## Table of band gaps for crystals of space group Pc

This table covers 7 crystals of space group Pc. It gives their band gaps, calculated with mBJ. The program was VASP 6.6.1. The geometries come from an earlier relaxation with PBEsol. The mass column needs no calculation. The formula fixes it.

```
crystal,band gap (eV),mean atomic mass (u)
ZrVS4,0.4,45.1
HfVS4,0.4,59.6
AlGaIn2N4,1.9,47.8
Mg2SiSnN4,3.2,31.4
HfTiO4,4.2,48.4
ZrHfO4,5.0,55.6
Cs2H2SeSO8,6.3,36.2
```

The mean atomic mass does not predict the band gap here. No clear tendency is visible. For the 3 crystals that contain oxygen, the band gap averages 5.2 eV. The remaining crystals average 1.5 eV.